### Band gap and ionisation energy of films that contain aluminium

Each row is one of 7 films that contain aluminium, and the columns give its band gap and ionisation energy as calculated with PBE+D3(BJ) using CP2K. The structures used here come from an earlier relaxation with r2SCAN, a different method.

```
crystal           crystal structure    film  band gap (eV)  ionisation energy (eV)
AlGa2N3(100)                   Imm2   7.9 Å          1.767                   5.546
AlGa4As5(11-20)                 R3m   8.0 Å          1.087                   4.900
Al4GaP5(100)                   Imm2   7.8 Å          1.480                   5.703
AlGa2Sb2As(100)                Imm2   4.3 Å          0.864                   4.948
AlGa2AsP2(11-20)               P3m1   7.9 Å          1.253                   5.435
Al2InSb3(010)                  Imm2  20.2 Å          0.613                   4.646
GaAlN2(100)                   P-4m2  11.0 Å          2.031                   5.581
```

- The band gap ranges from 0.613 eV for Al2InSb3(010) up to 2.031 eV for GaAlN2(100).
- Where the band gap is larger, the ionisation energy is usually higher too.
- Al4GaP5(100) and AlGa2N3(100) break the rule: AlGa2N3(100) has a larger band gap (1.767 eV against 1.480 eV) and still a lower ionisation energy (5.546 eV against 5.703 eV).